### Films that contain molybdenum: mean nearest-neighbour distance, work function, surface energy and density of states near the Fermi level

The values in the following table, the mean nearest-neighbour distance, work function, surface energy and density of states near the Fermi level of 14 films that contain molybdenum, were obtained from PBEsol calculations in the unnamed plane-wave code.

| crystal | crystal structure | film | mean nearest-neighbour distance (Å) | work function (eV) | surface energy (J/m²) | DOS within 0.2 eV of the Fermi level (states/eV per atom) |
|---|---|---|---|---|---|---|
| MoB4(110) | Immm | 15.2 Å | 1.839 | 5.2 | 2.3 | 0.185 |
| CrW2MoN4(010) | Cm | 5.7 Å | 2.015 | 4.5 | 2.3 | 0.494 |
| VMoN2(10-10) | P-3m1 | 9.6 Å | 2.022 | 4.4 | 2.4 | 0.500 |
| ZrMoN2(11-20) | P-6m2 | 8.9 Å | 2.099 | 3.8 | 1.8 | 0.660 |
| FeMoSi2(001) | P2_1 | 9.4 Å | 2.351 | 3.9 | 2.7 | 0.932 |
| V6Mo(11-20) | R-3 | 16.7 Å | 2.491 | 4.2 | 3.1 | 1.458 |
| AgMo(010) | P2_1/m | 6.1 Å | 2.537 | 4.6 | 2.2 | 0.882 |
| MoAs2(010) | C2/m | 4.9 Å | 2.541 | 4.8 | 1.6 | 0.675 |
| W2MoSi4Ge2(100) | Fmm2 | 4.6 Å | 2.544 | 4.7 | 2.2 | 0.623 |
| Ag2Mo3(100) | C2/m | 6.8 Å | 2.549 | 4.4 | 3.0 | 1.072 |
| TaMo2(100) | Fmmm | 7.9 Å | 2.631 | 4.0 | 3.6 | 1.126 |
| IrMo(10-10) | R-3m | 5.5 Å | 2.642 | 4.7 | 3.1 | 1.117 |
| WMo2(001) | Cmcm | 11.1 Å | 2.655 | 4.7 | 3.3 | 0.751 |
| Ta3WMo2(110) | P4/mmm | 6.8 Å | 2.737 | 4.8 | 3.1 | 1.074 |

Crystals with a higher surface energy tend to have a higher density of states near the Fermi level as well. Not every pair fits, however. Compared with MoAs2(010), MoB4(110) has the higher surface energy, 2.3 J/m² against 1.6 J/m², and still its density of states near the Fermi level of 0.185 states/eV per atom is lower than the 0.675 states/eV per atom of MoAs2(010). The highest surface energy belongs to TaMo2(100) (3.6 J/m²) and the lowest to MoAs2(010) (1.6 J/m²). The 3 crystals that contain nitrogen have a mean surface energy of 2.2 J/m², against 2.7 J/m² for the others.